For 10 crystals of space group Imm2 that contain sulfur, the band gaps were calculated with LDA in Quantum ESPRESSO. The values are collected in the following table. Structural relaxation preceded these calculations and was performed with r2SCAN. The mean atomic mass follows from the chemical formula, so it does not depend on the calculations.

\begin{tabular}{lrr}
\hline
crystal & band gap (eV) & mean atomic mass (u) \\
\hline
Hg5SeS4 & 0.0 & 121.0 \\
ReMoTe2S2 & 0.0 & 100.2 \\
MgCd2Te2S & 0.8 & 89.4 \\
Zn2HgSe2S & 0.2 & 86.9 \\
Cd5SeS4 & 0.6 & 76.9 \\
Zn2CdSe2S & 0.8 & 72.2 \\
MgCd2S3 & 1.5 & 57.6 \\
MgZn2Se2S & 1.5 & 57.5 \\
Zn2BeSe2S & 1.8 & 55.0 \\
Zn5SeS4 & 1.6 & 53.4 \\
\hline
\end{tabular}

In the series Zn5SeS4 1.6 eV, Cd5SeS4 0.6 eV, Hg5SeS4 0.0 eV, one element is replaced by the next heavier member of its group, and the band gap falls at each step. Crystals with a larger band gap tend to have a lower mean atomic mass. One counterexample is MgCd2Te2S, whose band gap of 0.8 eV is larger than that of Cd5SeS4 (0.6 eV). Its mean atomic mass of 89.4 u is nevertheless higher than the 76.9 u found for Cd5SeS4. The mean band gap is 1.2 eV among the 5 crystals that contain zinc and 0.6 eV among the others.